Computed defect formation energy and density of states near the Fermi level for platinum vacancies in crystals that contain silicon

This table gathers 7 platinum vacancies in crystals that contain silicon and gives the defect formation energy and density of states near the Fermi level of each, as PBE predicts them in Quantum ESPRESSO.

<table>
<tr><th>crystal</th><th>crystal structure</th><th>defect</th><th>defect formation energy (eV)</th><th>DOS within 0.4 eV of the Fermi level (states/eV per atom)</th></tr>
<tr><td>PdPt3Si2</td><td>C222</td><td>Pt vacancy (site 3 of 3), cell of 23 atoms</td><td>1.9</td><td>0.35</td></tr>
<tr><td>PdPtSi</td><td>half-Heusler</td><td>Pt vacancy, cell of 23 atoms</td><td>2.0</td><td>0.42</td></tr>
<tr><td>PdPtSi2</td><td>Pmc2_1</td><td>Pt vacancy, −2% biaxial strain in the (001) plane, cell of 31 atoms</td><td>1.6</td><td>0.25</td></tr>
<tr><td>BaPtSi</td><td>P2_13</td><td>Pt vacancy, cell of 23 atoms</td><td>3.1</td><td>0.35</td></tr>
<tr><td>NiPtSi</td><td>I-4m2</td><td>Pt vacancy, cell of 23 atoms</td><td>2.5</td><td>0.47</td></tr>
<tr><td>PtSi</td><td>Pnma</td><td>Pt vacancy, cell of 31 atoms</td><td>0.3</td><td>0.26</td></tr>
<tr><td>PtIrSi2</td><td>P2_1/m</td><td>Pt vacancy, cell of 31 atoms</td><td>2.6</td><td>0.20</td></tr>
</table>

The defect formation energies scatter without a clear trend when we order the crystals by density of states near the Fermi level. The defects carry no charge. Their energies treat atoms as exchanged with the pure elements.